Computed values of work function, mean nearest-neighbour distance and surface energy for films with (010) faces

The following table gives 8 films with (010) faces together with their work function, mean nearest-neighbour distance and surface energy, as obtained from PBEsol calculations run in VASP 6.6.1.

| crystal | crystal structure | film | work function (eV) | mean nearest-neighbour distance (Å) | surface energy (J/m²) |
|---|---|---|---|---|---|
| InS(010) | Pnnm | 21.4 Å | 4.4 | 2.543 | 0.8 |
| TaNbAsP(010) | Pc | 9.6 Å | 4.2 | 2.492 | 2.2 |
| HfPdSi(010) | Pnma | 3.9 Å | 4.4 | 2.542 | 2.2 |
| ZrTa(010) | Cmmm | 9.5 Å | 4.2 | 2.841 | 1.8 |
| NbWO4(010) | Cmmm | 3.5 Å | 5.1 | 1.960 | 1.4 |
| AuSe(010) | C2/m | 5.6 Å | 4.8 | 2.461 | 0.8 |
| Mg2Cu(010) | Fddd | 4.5 Å | 3.6 | 2.528 | 1.1 |
| NiSi(010) | Pmmn | 11.5 Å | 5.0 | 2.310 | 1.9 |

If you sort the table by work function, you will find that a larger work function generally means a smaller mean nearest-neighbour distance. InS(010) and TaNbAsP(010) are an example that does not fit. Although the work function of InS(010) is larger (4.4 eV, versus 4.2 eV for TaNbAsP(010)), its mean nearest-neighbour distance is larger (2.543 Å, versus 2.492 Å).